Calculations with PET-OMat-S+D3(BJ) in UPET 0.3.1 yielded the change in volume per atom and substitution energy of 13 silver-doped crystals, which are listed below.

| crystal | crystal structure | defect | change in volume (%) | substitution energy (eV) |
|---|---|---|---|---|
| MgZnGeSnO6 | R3 | Ag-doped, cell of 40 atoms | 2.40 | 6.769 |
| Mg3ZnO4 | Pm-3m | Ag-doped, cell of 32 atoms | 2.21 | 3.640 |
| GaN | zinc blende | Ag-doped, cell of 32 atoms | 2.00 | 5.640 |
| ZnGeO3 | R-3 | Ag-doped, cell of 40 atoms | 1.91 | 3.729 |
| Mg3Zn5O8 | Cm | Ag-doped, cell of 32 atoms | 1.85 | 3.805 |
| MgSiN2 | Pna2_1 | Ag-doped, cell of 32 atoms | 1.57 | 4.557 |
| HfTiO4 | F-43m | Ag-doped, cell of 24 atoms | 1.39 | 13.850 |
| MgCl2 | CdI2 type | Ag-doped, cell of 27 atoms | 1.07 | 4.846 |
| Zn2In2S5 | R3m | Ag-doped, cell of 36 atoms | 0.73 | 1.183 |
| ZnCdTeSe | R3m | Ag-doped, cell of 28 atoms | 0.27 | 0.840 |
| CdSe | zinc blende | Ag-doped, cell of 32 atoms | −0.42 | 1.460 |
| ZnHgS2 | P3m1 | Ag-doped, cell of 36 atoms | −0.74 | 0.563 |
| CdHg4Te5 | I-4m2 | Ag-doped, cell of 30 atoms | −1.01 | 0.407 |

In general, a higher substitution energy is accompanied by a larger change in volume per atom. An exception is Ag-doped HfTiO4: its substitution energy (13.850 eV) is higher than that of Ag-doped Mg3ZnO4 (3.640 eV), yet its change in volume per atom (1.39 %) is smaller than that of Ag-doped Mg3ZnO4 (2.21 %). Of all entries, Ag-doped MgZnGeSnO6 shows the largest change in volume per atom, 2.40 %, and Ag-doped CdHg4Te5 the smallest, −1.01 %. Only neutral defects are treated, and their energies are referenced to the pure elements, with which atoms are exchanged.